The table below lists the volume per atom, band gap and lattice parameter b of 7 crystals of space group P2_1/m that contain sulfur, which I calculated with r2SCAN+rVV10 in the unnamed plane-wave code. The mean atomic mass was derived from the formula rather than from the runs.

```
crystal  volume per atom (Å³)  mean atomic mass (u)  band gap (eV)  b (Å)
ReWTeS3                19.956                 98.97            0.0  3.200
WSnTeS3                23.276                 87.72            0.0  3.295
Ge2TeS                 24.601                 76.23            0.3  3.924
Sn3Se3S                26.148                 89.30            0.0  3.955
WMoTeS3                20.180                 83.93            0.7  3.256
TiS3                   18.580                 36.01            0.5  3.405
Ge2SeS                 22.367                 64.07            1.2  3.710
```

The lattice parameter b ranged from 3.200 Å for ReWTeS3 up to 3.955 Å for Sn3Se3S. There was a general tendency for a larger volume per atom to go with a larger lattice parameter b. This did not hold for WMoTeS3 compared with TiS3. With a larger volume per atom of 20.180 Å³ against 18.580 Å³, WMoTeS3 still had a smaller lattice parameter b, 3.256 Å against 3.405 Å. Taking only the 3 crystals that contain tungsten, I got a mean lattice parameter b of 3.250 Å. The others gave a mean of 3.748 Å.